**Calculated distance to the site's neighbours, density of states near the Fermi level and change in volume per atom of point defects in crystals that contain calcium**

This report covers 9 point defects in crystals that contain calcium. Their distance to the site's neighbours, density of states near the Fermi level and change in volume per atom were obtained from r2SCAN calculations carried out in VASP and are given in the following table.

```
crystal    crystal structure                      defect  mean distance to neighbours (Å)  DOS within 0.4 eV of the Fermi level (states/eV per atom)  change in volume (%)
CaMg2               P6_3/mmc  Zr-doped, cell of 36 atoms                             3.56                                                       0.65                -2.312
CaPd2Ge2              I4/mmm  Hf-doped, cell of 25 atoms                             3.24                                                       0.49                -2.569
CaIn2               P6_3/mmc                      25% Ag                             3.18                                                       0.46                -3.956
CaCu5                 P6/mmm                    16.7% Ta                             3.02                                                       0.43                -2.325
CaHgGeSb2              P-6m2                      25% Sc                             3.54                                                       0.39                -0.811
Ca2N                    R-3m                     14.3% C                             2.48                                                       0.33                 3.103
CaSiGe                   R3m                    12.5% Sb                             2.65                                                       0.29                 1.600
CaCuP               P6_3/mmc                      25% Ge                             2.33                                                       0.18                 3.230
CaCd3O4               P4/mmm                    8.33% Sb                             2.34                                                       0.06                 2.134
```

The table shows a tendency for the density of states near the Fermi level to decrease as the change in volume per atom increases, though not without exceptions. The comparison of Zr-doped CaMg2 with CaIn2 with 25% Ag runs against this tendency. Although the change in volume per atom of Zr-doped CaMg2 is larger, at -2.312 % compared with -3.956 %, its density of states near the Fermi level of 0.65 states/eV per atom is higher than the 0.46 states/eV per atom of CaIn2 with 25% Ag. Among all entries, the change in volume per atom is largest for CaCuP with 25% Ge, with 3.230 %, and smallest for CaIn2 with 25% Ag, with -3.956 %.